The table lists the volume per atom, Young's modulus and bulk modulus of 10 crystals of three elements. All values were calculated with MACE-MPA-0 in MACE.

```
crystal,volume per atom (Å³),Young's modulus (GPa),bulk modulus (GPa)
Co3Ru2Mo (P3m1),12.9,252.79,235.2
ZnPt5Si (P4/mmm),15.4,176.99,194.1
ZrGeO4 (Pmmm),11.7,235.41,192.7
ZrSnO3 (cubic perovskite),14.7,155.27,158.8
AlNiCu (P3m1),12.4,129.27,130.9
SrMgO4 (P2_1/c),12.5,97.67,100.4
CaNi2Se4 (spinel),22.6,27.56,60.6
Al2AuBi2 (C2/c),24.5,34.62,54.7
CaYMg4 (F-43m),27.1,57.94,35.4
VHI (P6_3/mmc),23.6,15.76,30.3
```

The bulk modulus ranges from 30.3 GPa for VHI to 235.2 GPa for Co3Ru2Mo. The Young's modulus and the bulk modulus tend to rise together. There may be exceptions. Not every pair follows the trend. For CaYMg4, the Young's modulus is 57.94 GPa and the bulk modulus is 35.4 GPa. For CaNi2Se4, they are 27.56 GPa and 60.6 GPa. So CaYMg4 has the higher Young's modulus but the lower bulk modulus.